**Table of work function and mean nearest-neighbour distance for films that contain platinum**

Below are the work function and mean nearest-neighbour distance of 13 films that contain platinum. All values come from r2SCAN calculations run in the unnamed plane-wave code.

| crystal | crystal structure | film | work function (eV) | mean nearest-neighbour distance (Å) |
|---|---|---|---|---|
| Al5Ni2PtRu2(110) | P4/mmm | 4.3 Å | 4.85 | 2.48 |
| Cu5Pt(100) | C2/m | 12.9 Å | 4.92 | 2.55 |
| AuPt(11-20) | WC type | 12.5 Å | 5.17 | 2.70 |
| Cu3Pt(111) | Cu3Au type | 4.3 Å | 5.11 | 2.55 |
| NiPtSiGe(010) | Pmc2_1 | 6.0 Å | 4.78 | 2.32 |
| CoPt3(111) | Cu3Au type | 6.6 Å | 5.34 | 2.69 |
| Ga3Pt2(0001) | P-3m1 | 10.5 Å | 4.41 | 2.56 |
| NiPt3Si4(010) | P2_1/m | 3.5 Å | 4.81 | 2.29 |
| NiPtSi2(010) | Pmc2_1 | 5.7 Å | 4.77 | 2.30 |
| InPt3(311) | Cu3Au type | 6.0 Å | 4.92 | 2.70 |
| YPtSb(110) | half-Heusler | 11.5 Å | 3.60 | 2.77 |
| Hf4MnCuPt2(110) | – | 9 Å, Mn at the surface | 3.93 | 2.64 |
| Fe3Pt(311) | Cu3Au type | 6.6 Å | 4.38 | 2.51 |

Here the work function shows no consistent relation to the mean nearest-neighbour distance. At 5.34 eV, the work function of CoPt3(111) is the largest in the table. The smallest is that of YPtSb(110), at 3.60 eV.